Listed here are 17 point defects in crystals that contain sulfur together with their maximum gap near the Fermi level and distance to the site's neighbours. The values were computed with LDA in GPAW.

| crystal | crystal structure | defect | max. gap near the Fermi level (eV) | mean distance to neighbours (Å) |
|---|---|---|---|---|
| SiSeS | – | As-doped, sheet, cell of 36 atoms | 0.2 | 2.4194 |
| Mg3HgSe2S2 | P3m1 | 25% As | 0.3 | 2.5934 |
| IrSbS | Pmn2_1 | Se-doped, cell of 24 atoms | 0.4 | 2.5148 |
| HfSeS | – | I-doped, sheet, cell of 27 atoms | 0.6 | 2.9532 |
| Ga4Se3S | P3m1 | 6.25% Si | 0.6 | 2.3710 |
| PtS | P4_2/mmc | 25% P | 0.6 | 2.2784 |
| AgGaS2 | I-42d | 25% In | 0.6 | 2.4392 |
| In2S3 | R-3c | 25% Cd | 0.8 | 2.6178 |
| GaInS2 | – | 25% Ge, sheet | 1.0 | 2.4854 |
| ZnCd3S4 | P-43m | 25% In | 1.0 | 2.5016 |
| Zn4CdSe2S3 | R3m | P-doped, cell of 30 atoms | 1.1 | 2.2703 |
| ZnIn2S4 | spinel | 12.5% Mg | 1.4 | 2.5325 |
| Zn2SeS | P3m1 | 12.5% P | 1.5 | 2.2699 |
| Zn8SeS7 | P3m1 | P-doped, cell of 48 atoms | 1.6 | 2.2622 |
| Ga6SeS5 | – | Cd-doped, sheet, cell of 36 atoms | 1.8 | 2.4827 |
| SrLi2GeS4 | I-42m | Al-doped, +0.8% biaxial strain in the (001) plane, cell of 32 atoms | 2.0 | 2.2325 |
| NaLi3S2 | Fd-3m | Sr-doped, cell of 24 atoms | 3.0 | 3.0644 |

The largest maximum gap near the Fermi level in the table is that of Sr-doped NaLi3S2, at 3.0 eV, and the smallest is that of As-doped SiSeS, at 0.2 eV. Within this set, the maximum gap near the Fermi level gives no clear indication of the distance to the site's neighbours.